Maximum zone-centre phonon frequency without LO shift, lattice parameter a, formation energy and density of states near the Fermi level for a set of crystals of space group P3m1 that contain sulfur

Below are calculated values of the maximum zone-centre phonon frequency without LO shift, lattice parameter a, formation energy and density of states near the Fermi level for 6 crystals of space group P3m1 that contain sulfur. The method is optB88-vdW, and the program is CP2K.

| crystal | max. phonon at Γ, no LO shift (cm⁻¹) | a (Å) | formation energy (eV/atom) | DOS within 0.2 eV of the Fermi level (states/eV per atom) |
|---|---|---|---|---|
| Hf2TeSe2S | 287.6 | 3.778 | −1.405 | 0.209 |
| Ti3Se5S | 342.9 | 3.533 | −1.271 | 0.256 |
| WSnSe2S2 | 331.5 | 3.608 | −0.339 | 0.273 |
| Pt2TeSe2S | 296.4 | 3.817 | −0.351 | 0.297 |
| NbWSeS3 | 408.3 | 3.298 | −1.051 | 0.468 |
| NbWSe2S2 | 389.7 | 3.340 | −0.936 | 0.504 |

The table shows a link between the two properties. A higher maximum zone-centre phonon frequency without LO shift mostly comes with a higher density of states near the Fermi level. Ti3Se5S does not fit the pattern when set beside Pt2TeSe2S. Its maximum zone-centre phonon frequency without LO shift is higher (342.9 cm⁻¹ against 296.4 cm⁻¹). Its density of states near the Fermi level is lower (0.256 states/eV per atom against 0.297 states/eV per atom).